Using SIESTA with PBE+D3(BJ), we computed the mean nearest-neighbour distance and maximum zone-centre phonon frequency without LO shift of 9 crystals of space group P-3m1. The results are listed in the table.

| crystal | mean nearest-neighbour distance (Å) | max. phonon at Γ, no LO shift (cm⁻¹) |
|---|---|---|
| ZnAl2SnO6 | 1.913 | 841 |
| AlInCu2O4 | 1.915 | 740 |
| La2O3 | 2.438 | 439 |
| Ga2TeSe | 2.530 | 293 |
| Li2CuBr3 | 2.683 | 384 |
| CuAg2Br3 | 2.770 | 151 |
| Na2CuBr3 | 2.820 | 234 |
| Li3LaBi2 | 2.894 | 396 |
| CaMg2Bi2 | 2.994 | 242 |

The mean nearest-neighbour distance ranged from 1.913 Å for ZnAl2SnO6 to 2.994 Å for CaMg2Bi2. Crystals with a higher maximum zone-centre phonon frequency without LO shift tended to have a smaller mean nearest-neighbour distance. This did not hold for Li3LaBi2 and Ga2TeSe. The maximum zone-centre phonon frequency without LO shift of Li3LaBi2 was higher, 396 cm⁻¹ against 293 cm⁻¹, yet its mean nearest-neighbour distance was larger, 2.894 Å against 2.530 Å. A second departure from the tendency appeared for CaMg2Bi2 against CuAg2Br3. The higher maximum zone-centre phonon frequency without LO shift belonged to CaMg2Bi2 (242 cm⁻¹, compared with 151 cm⁻¹ for CuAg2Br3), but the mean nearest-neighbour distance we calculated for CaMg2Bi2 (2.994 Å) is larger than that for CuAg2Br3 (2.770 Å).